### Table of defect formation energy, maximum shift of a host atom and outward shift of the neighbours, silicon vacancies

Scope: 15 silicon vacancies. Quantities: defect formation energy, maximum shift of a host atom and outward shift of the neighbours. All were calculated with PBE in the unnamed code.

```
crystal    crystal structure                                                                             defect  defect formation energy (eV)  max. shift of a host atom (Å)  mean outward shift of neighbours (Å)
Si5Ge4Sn                Imm2                                         Si vacancy (site 4 of 5), cell of 49 atoms                         0.752                          2.438                                 -0.61
Si2GeC                Pmc2_1                                         Si vacancy (site 2 of 2), cell of 31 atoms                         1.174                          1.070                                  0.41
Ni5Pt3Si8                 Pm                                         Si vacancy (site 1 of 8), cell of 31 atoms                         1.264                          0.153                                  0.03
Si4GeSn3                  Cm                                         Si vacancy (site 2 of 3), cell of 31 atoms                         1.352                          0.458                                 -0.23
Co2PtSi6                Immm                                         Si vacancy (9-fold site), cell of 35 atoms                         1.472                          0.051                                 -0.01
CoSi2               fluorite                                                       Si vacancy, cell of 23 atoms                         1.722                          0.012                                 -0.01
CoPt3Si4                  Pm                               Si vacancy (next to 1 Co and 5 Pt), cell of 31 atoms                         1.747                          0.187                                  0.04
Y2AlSi2                 Immm                                                       Si vacancy, cell of 34 atoms                         1.874                          0.048                                 -0.01
ZrCuSi2               P4/nmm  Si vacancy (4-fold site), −1% biaxial strain in the (001) plane, cell of 31 atoms                         2.136                          0.077                                 -0.08
NiPtSi                  P3m1                               Si vacancy (next to 3 Ni and 4 Pt), cell of 23 atoms                         2.372                          0.118                                 -0.04
ZrTi3Si4              Cmc2_1                                         Si vacancy (site 2 of 3), cell of 31 atoms                         2.706                          0.073                                  0.00
Nb3WSi8                 Immm                                         Si vacancy (site 3 of 3), cell of 35 atoms                         3.057                          0.088                                  0.02
Si                      Cmcm                                         Si vacancy (site 2 of 3), cell of 35 atoms                         3.836                          0.230                                 -0.12
Si3Ge3N8                  Pm                                         Si vacancy (site 2 of 3), cell of 27 atoms                        11.021                          0.233                                  0.10
SnSiO4                  Cmmm                                                       Si vacancy, cell of 23 atoms                        12.660                          0.384                                  0.22
```

Knowing the maximum shift of a host atom of a crystal in this table does not help predict its defect formation energy. The defects are neutral. Their energies are for atoms exchanged with the pure elements.